Crystals that contain silicon: minimum direct gaps

Set: 14 crystals that contain silicon. Quantities: minimum direct gaps. Source: LDA calculations in Elk. Relaxation of the structures preceded these runs and used PBE. The column of mean atomic mass needs no calculation. The formula fixes it.

```
crystal     structure  mean atomic mass (u)  minimum direct gap (eV)
SiO2            I-42d                 20.03                    5.507
SiO2           rutile                 20.03                    5.074
Si3N4           Fd-3m                 20.04                    3.247
SiC          wurtzite                 20.05                    3.849
SiC              P3m1                 20.05                    2.818
TiSiO4           Cmmm                 23.32                    0.964
TiSi2C3        P6_3mc                 23.34                    1.057
ZnSiN2            R3m                 30.37                    0.654
ZrSi2C3        P6_3mc                 30.57                    0.593
SiS2            I-42d                 30.74                    3.130
Si3Ge           P-4m2                 39.22                    0.586
SiGe             R-3m                 50.36                    0.220
Ru4Si3Ge           R3                 70.15                    0.273
SiSn      zinc blende                 73.40                    0.193
```

- Of all entries, SiO2 (I-42d) shows the largest minimum direct gap, 5.507 eV. At the other end is SiSn, with 0.193 eV.
- A higher mean atomic mass usually goes with a smaller minimum direct gap in this table.
- SiS2 goes against this. Its mean atomic mass is higher than that of TiSiO4 (30.74 u against 23.32 u). Yet its minimum direct gap is larger (3.130 eV against 0.964 eV).
- ZnSiN2 and SiS2 have nearly the same mean atomic mass, 30.37 u and 30.74 u. Their minimum direct gap differs clearly: 0.654 eV against 3.130 eV.
- Among the 3 crystals that contain oxygen, the mean minimum direct gap is 3.848 eV. Among the others it is 1.511 eV.